Computed values of lattice parameter c, density and volume per atom for crystals with the hcp structure

Listed here are the lattice parameter c, density and volume per atom of 10 crystals with the hcp structure, each value calculated with LDA in VASP.

| crystal | c (Å) | density (g/cm³) | volume per atom (Å³) |
|---|---|---|---|
| Ni | 3.9754 | 9.68 | 10.1 |
| In | 5.4521 | 7.68 | 24.8 |
| Ta | 5.0711 | 16.92 | 17.8 |
| Hg | 5.1567 | 14.78 | 22.5 |
| Co | 3.9149 | 9.79 | 10.0 |
| Ge | 4.9796 | 6.64 | 18.2 |
| Sm | 5.6319 | 8.20 | 30.4 |
| Ir | 4.3984 | 22.73 | 14.0 |
| Fe | 3.8099 | 9.69 | 9.6 |
| Ti | 4.5357 | 4.93 | 16.1 |

As a rule, the lattice parameter c and the volume per atom rise together in this table, though not in every case. I note Ta and Ge as one departure from the rule. The lattice parameter c of Ta (5.0711 Å) is larger than that of Ge (4.9796 Å), and still its volume per atom, 17.8 Å³, is smaller than 18.2 Å³. No crystal here has a lattice parameter c above that of Sm (5.6319 Å) or below that of Fe (3.8099 Å).